**Calculated minimum optical phonon frequency, shear modulus and bulk modulus of crystals of two elements**

The table lists the minimum optical phonon frequency, shear modulus and bulk modulus of 7 crystals of two elements, calculated with revPBE+D3(BJ) in CP2K.

```
crystal  structure  min. optical phonon at Γ (cm⁻¹)  shear modulus (GPa)  bulk modulus (GPa)
InTe      P6_3/mmc                             21.0                   15                  27
InSe      P6_3/mmc                             16.8                   16                  30
AlSb      wurtzite                             44.3                   30                  58
ZnO       wurtzite                             89.2                   36                 132
GaN       wurtzite                            169.1                  104                 181
SiO2        rutile                            286.4                  226                 290
BN        wurtzite                            479.9                  404                 385
```

Of all entries, BN reaches the highest minimum optical phonon frequency (479.9 cm⁻¹), while InSe shows the lowest (16.8 cm⁻¹). Ranking the crystals by minimum optical phonon frequency and by bulk modulus gives broadly similar orders, with a higher minimum optical phonon frequency usually meaning a higher bulk modulus. The tendency does not hold between InTe and InSe: the minimum optical phonon frequency is 21.0 cm⁻¹ for InTe and 16.8 cm⁻¹ for InSe, but the bulk modulus is 27 GPa for InTe and 30 GPa for InSe, so InTe has the lower bulk modulus.